## Minimum direct gap, minimum optical phonon frequency, maximum zone-centre phonon frequency without LO shift and volume per atom calculated for crystals with the antifluorite structure

Using VASP, the minimum direct gap, minimum optical phonon frequency, maximum zone-centre phonon frequency without LO shift and volume per atom were calculated at the PBE level for 12 crystals with the antifluorite structure, and the values are summarised in the following table.

| crystal | minimum direct gap (eV) | min. optical phonon at Γ (cm⁻¹) | max. phonon at Γ, no LO shift (cm⁻¹) | volume per atom (Å³) |
|---|---|---|---|---|
| Cs2Te | 2.2 | 52 | 67 | 60.976 |
| Cs2S | 2.5 | 59 | 119 | 46.426 |
| Rb2Te | 2.1 | 69 | 77 | 53.102 |
| Rb2S | 2.3 | 79 | 135 | 40.083 |
| K2Te | 2.2 | 99 | 106 | 46.572 |
| Na2Te | 2.0 | 133 | 156 | 32.702 |
| Ca2Sn | 0.7 | 140 | 170 | 36.194 |
| K2O | 2.1 | 150 | 187 | 22.735 |
| Ca2Ge | 0.6 | 156 | 185 | 31.223 |
| Li2Te | 3.2 | 247 | 295 | 23.042 |
| Li2Se | 3.4 | 272 | 337 | 18.044 |
| Li2S | 4.2 | 318 | 371 | 15.532 |

The highest minimum optical phonon frequency in the table is that of Li2S (318 cm⁻¹), and the lowest is that of Cs2Te (52 cm⁻¹). Crystals with a higher maximum zone-centre phonon frequency without LO shift generally have a higher minimum optical phonon frequency as well. The comparison of Cs2S with Rb2Te runs counter to this trend. Although Cs2S has the higher maximum zone-centre phonon frequency without LO shift of the two (119 cm⁻¹ against 77 cm⁻¹), its minimum optical phonon frequency is lower (59 cm⁻¹ against 69 cm⁻¹).